### Calculated formation energy and density for crystals that contain chromium

Each row is one of 14 crystals that contain chromium, with its calculated formation energy and density. The method was PBE, and the program was VASP.

```
crystal,formation energy (eV/atom),density (g/cm³)
LaCr2BO6 (R32),-2.131,5.4
Cr3In2 (R-3m),0.350,7.8
SrCaCrBiSe6 (F-43m),-0.604,5.0
ZrCrAgSe4 (P2/m),-0.762,5.7
NbVCrN3 (P-62c),-0.889,6.5
Li2CrO3 (C2/c),-2.091,3.1
CrMoTeO9 (Amm2),-1.256,4.2
Ta3CrMo2N6 (C2/m),-0.698,11.8
NbCr (R-3m),0.423,7.8
CrSb2 (I4/mcm),0.147,8.0
TiCrC (R3m),-0.378,5.4
LaCrGe3 (P6_3/mmc),-0.455,7.1
Cr2W3N5 (P-6m2),-0.244,12.6
CrMoO6 (P4mm),-1.706,3.4
```

Crystals with a higher formation energy tend to have a higher density. SrCaCrBiSe6 breaks the tendency. With -0.604 eV/atom, its formation energy is higher than the -0.889 eV/atom of NbVCrN3. Its density of 5.0 g/cm³ is lower than the 6.5 g/cm³ of NbVCrN3. Compare also NbCr and Cr2W3N5. NbCr has the higher formation energy: 0.423 eV/atom, while Cr2W3N5 has -0.244 eV/atom. Its density is nevertheless lower: 7.8 g/cm³, while Cr2W3N5 has 12.6 g/cm³. The density ranges from 3.1 g/cm³ for Li2CrO3 to 12.6 g/cm³ for Cr2W3N5. Split the table. The 3 crystals that contain nitrogen average 10.3 g/cm³ in density, the remaining ones 5.7 g/cm³.